Calculated work function, surface energy and maximum atomic spin moment of films with (110) faces that contain palladium

The table below gives the work function, surface energy and maximum atomic spin moment of 11 films with (110) faces that contain palladium. All values were calculated with PBEsol in Quantum ESPRESSO 7.5.

| crystal | crystal structure | film | work function (eV) | surface energy (J/m²) | max. spin moment of an atom (μB) |
|---|---|---|---|---|---|
| CoNi2Pd2(110) | I4mm | 7.4 Å | 5.00 | 2.2 | 2.0 |
| Fe2PdPt(110) | Pmmm | 8.7 Å | 5.01 | 2.1 | 3.1 |
| MnFeNiPd(110) | P4mm | 5.7 Å | 4.58 | 2.1 | 3.8 |
| Co2NiPd(110) | Pmmm | 8.3 Å | 5.13 | 2.0 | 1.9 |
| CoNiPd2(110) | Pmmm | 8.5 Å | 5.13 | 1.9 | 2.1 |
| Fe3Pd(110) | Fm-3m | 6.2 Å | 4.84 | 2.2 | 3.0 |
| CoNiPdPt(110) | P4mm | 3.8 Å | 5.25 | 2.3 | 2.1 |
| Fe2PdRu(110) | P4/mmm | 4.2 Å | 4.84 | 2.2 | 3.1 |
| Co3Pd(110) | Pmmm | 4.1 Å | 5.09 | 2.1 | 1.9 |
| Ni3Pd(110) | Pmmm | 4.1 Å | 5.18 | 2.0 | 0.8 |
| MnCoNiPd(110) | Pmm2 | 6.3 Å | 4.86 | 2.0 | 3.6 |

The largest work function in the table belongs to CoNiPdPt(110), at 5.25 eV. The smallest belongs to MnFeNiPd(110), at 4.58 eV. There is a tendency for the maximum atomic spin moment to be smaller when the work function is larger. One exception is CoNiPdPt(110). Its work function is larger than that of Co3Pd(110) (5.25 eV against 5.09 eV), and still its maximum atomic spin moment, at 2.1 μB, is larger than that of Co3Pd(110), at 1.9 μB.